Net spin moment per atom and formation energy, calculated with PBE in VASP 6.6.1, for 11 crystals that contain tin. Values are below. Mean atomic mass was taken from the chemical formula. No calculation involved.

| crystal | structure | net moment per atom (μB) | mean atomic mass (u) | formation energy (eV/atom) |
|---|---|---|---|---|
| BaNi4Sn2 | I4/mcm | 0.00 | 87.07 | −0.28 |
| LaNiSn | Pnma | 0.00 | 105.44 | −0.63 |
| NiSnBi2O6 | Cm | 0.20 | 69.14 | −1.15 |
| Nb10FeSn7 | P-31m | 0.12 | 100.88 | −0.11 |
| Ni2PdSn2 | Pmma | 0.00 | 92.25 | −0.35 |
| TiCo6Si3Sn3 | P3m1 | 0.05 | 64.76 | −0.22 |
| ZrMn6Sn6 | P6/mmm | 1.00 | 87.16 | −0.09 |
| SrCoSn | Pnma | 0.12 | 88.42 | −0.17 |
| ZrMnSn | P-62m | 0.92 | 88.29 | −0.26 |
| GdGeSn | I-4m2 | 2.35 | 116.20 | −0.46 |
| AlNi6Sn6 | P6/mmm | 0.00 | 83.95 | −0.11 |

Similar mean atomic mass, different net spin moment per atom: BaNi4Sn2 (87.07 u, 0.00 μB) and ZrMn6Sn6 (87.16 u, 1.00 μB). Sorting by mean atomic mass says little about net spin moment per atom here. The 5 crystals that contain nickel average 0.04 μB in net spin moment per atom. The others average 0.76 μB.